**Computed maximum gap near the Fermi level and maximum atomic spin moment for a set of point defects in crystals that contain lithium**

The table below gives the maximum gap near the Fermi level and maximum atomic spin moment for 6 point defects in crystals that contain lithium. All values were obtained from PBEsol0 calculations carried out in VASP 6.6.1. Prior to these calculations, the crystal structures were relaxed with PBE.

```
crystal    crystal structure                        defect  max. gap near the Fermi level (eV)  max. spin moment of an atom (μB)
Li3Bi                  Fm-3m  Bi vacancy, cell of 31 atoms                               0.347                             0.019
KNaLi2Se2               P4mm    Sb-doped, cell of 24 atoms                               1.403                             0.336
LiMgVO4                 Cmcm     P-doped, cell of 28 atoms                               1.516                             0.386
Li4SeS                  R-3m     P-doped, cell of 24 atoms                               2.047                             0.318
LiScBi2O7                 C2                       14.3% N                               2.510                             0.826
LiH                rock salt    Co-doped, cell of 54 atoms                               2.895                             1.716
```

Of all entries, the maximum atomic spin moment is largest for Co-doped LiH, at 1.716 μB, and smallest for the Bi vacancy in Li3Bi, at 0.019 μB. For the majority of entries, a crystal whose maximum gap near the Fermi level is larger than that of another also has a larger maximum atomic spin moment. For P-doped Li4SeS and Sb-doped KNaLi2Se2 the trend is reversed: P-doped Li4SeS has the larger maximum gap near the Fermi level of the two (2.047 eV against 1.403 eV), while its maximum atomic spin moment is smaller (0.318 μB against 0.336 μB).